Density and mean nearest-neighbour distance for a set of crystals of space group P4/nmm

PBEsol calculations in the unnamed code give the density and mean nearest-neighbour distance of the 9 crystals of space group P4/nmm listed here. Unlike the other columns, the mean atomic mass comes from the formula alone.

```
crystal  density (g/cm³)  mean atomic mass (u)  mean nearest-neighbour distance (Å)
MoP                7.778                  63.5                               2.4432
HfAg              12.625                 143.2                               2.8558
MgAuBi            10.123                 143.4                               2.8537
GeTe               6.460                 100.1                               2.9444
CrWO6              5.011                  41.5                               1.7084
TiCd               7.318                  80.1                               2.8333
Cd2SeS             6.641                  84.0                               2.6898
BaAlGeF            4.953                  64.0                               2.6082
AuPdSb            11.447                 141.7                               2.6994
```

As a rule, where the mean nearest-neighbour distance is larger, the mean atomic mass is higher too. Compare GeTe with MgAuBi: mean nearest-neighbour distance 2.9444 Å against 2.8537 Å, mean atomic mass 100.1 u against 143.4 u. The mean nearest-neighbour distance of GeTe is larger, and still its mean atomic mass is lower.